Table of net spin moment per atom and density of states near the Fermi level for crystals of space group C2/m

We calculate the net spin moment per atom and density of states near the Fermi level of 7 crystals of space group C2/m with LDA, using SIESTA 5.4.2, and collect the results in the table below. The structures come from an earlier relaxation with rVV10, not with the method used here. Unlike the other columns, the mean atomic mass comes from the chemical formula, not from a calculation.

```
crystal,mean atomic mass (u),net moment per atom (μB),DOS within 0.2 eV of the Fermi level (states/eV per atom)
MoSn2Se6,90,0.00,0.64
Zr2MoSe6,84,0.00,0.66
Pt2MoS6,75,0.15,0.50
VPt2S6,70,0.11,0.48
MnPSe3,65,0.97,0.29
CoPS3,37,0.00,0.63
CrPS3,36,0.58,0.37
```

In general, a higher density of states near the Fermi level goes with a smaller net spin moment per atom in this table. Compare Pt2MoS6 and VPt2S6: the density of states near the Fermi level is 0.50 states/eV per atom for Pt2MoS6 and 0.48 states/eV per atom for VPt2S6, while the net spin moment per atom is 0.15 μB and 0.11 μB. So Pt2MoS6 has the higher density of states near the Fermi level but a larger net spin moment per atom. The mean net spin moment per atom is 0.52 μB for the 3 crystals that contain phosphorus and 0.07 μB for the rest.